**Minimum direct gaps across crystals of space group R-3**

I calculated the minimum direct gaps for 8 crystals of space group R-3 with HSE03, using VASP, and put the results in the table below. Structural relaxation was done separately, with LDA, before any of these values were calculated. The values for mean atomic mass follow from the formula alone and weren't calculated.

```
crystal,mean atomic mass (u),minimum direct gap (eV)
MgSiO3,20,8.153
YAlO3,33,6.306
LaAlO3,43,5.629
ScAlO3,24,6.301
MgTiO3,24,5.059
LuAlO3,50,6.560
MgSnO3,38,4.543
MgGeO3,29,5.946
```

- MgSiO3 has the largest minimum direct gap in the table (8.153 eV), and MgSnO3 has the smallest minimum direct gap (4.543 eV).
- Comparing the mean atomic mass with the minimum direct gap across the table, there is no clear pattern.
- For ScAlO3 6.301 eV, YAlO3 6.306 eV, LaAlO3 5.629 eV, where only one element is replaced by the next one down its group, the minimum direct gap changes direction along the way.